Calculated density of states near the Fermi level and work function of films that contain niobium

The following table contains calculated values of the density of states near the Fermi level and work function for 12 films that contain niobium. The calculations were carried out in VASP with LDA. The crystal structures had been relaxed with PBEsol before these calculations.

<table>
<tr><th>crystal</th><th>crystal structure</th><th>film</th><th>DOS within 0.2 eV of the Fermi level (states/eV per atom)</th><th>work function (eV)</th></tr>
<tr><td>TaNb2C3(001)</td><td>I4/mmm</td><td>6.7 Å</td><td>0.393</td><td>3.8</td></tr>
<tr><td>NbPSe(001)</td><td>Immm</td><td>12.4 Å</td><td>0.423</td><td>5.2</td></tr>
<tr><td>Ta2NbCN2(10-10)</td><td>–</td><td>9 Å, C at the surface</td><td>0.424</td><td>4.9</td></tr>
<tr><td>Ta2NbPN2(10-10)</td><td>–</td><td>9 Å, P at the surface</td><td>0.454</td><td>5.1</td></tr>
<tr><td>HfTiNb2C4(010)</td><td>C2/m</td><td>6.3 Å</td><td>0.495</td><td>4.2</td></tr>
<tr><td>Nb3WC2(100)</td><td>–</td><td>11 Å, W at the surface</td><td>0.603</td><td>4.4</td></tr>
<tr><td>Nb4WO5(110)</td><td>–</td><td>10 Å, W at the surface</td><td>0.637</td><td>4.4</td></tr>
<tr><td>Hf3Ta2NbSi4(100)</td><td>–</td><td>14 Å, Nb at the surface</td><td>0.751</td><td>4.5</td></tr>
<tr><td>NbSiAs(100)</td><td>P4/nmm</td><td>5.2 Å</td><td>0.835</td><td>4.8</td></tr>
<tr><td>NbWSi4(100)</td><td>C2/m</td><td>4.0 Å</td><td>0.886</td><td>4.5</td></tr>
<tr><td>NbSi2(0001)</td><td>P6_222</td><td>6.6 Å</td><td>0.911</td><td>4.3</td></tr>
<tr><td>TiNbGe2(100)</td><td>Cmmm</td><td>7.2 Å</td><td>0.957</td><td>4.3</td></tr>
</table>

No clear relation between the work function and the density of states near the Fermi level is seen in this table. A mean density of states near the Fermi level of 0.846 states/eV per atom is found for the 4 crystals that contain silicon, compared with 0.548 states/eV per atom for the rest.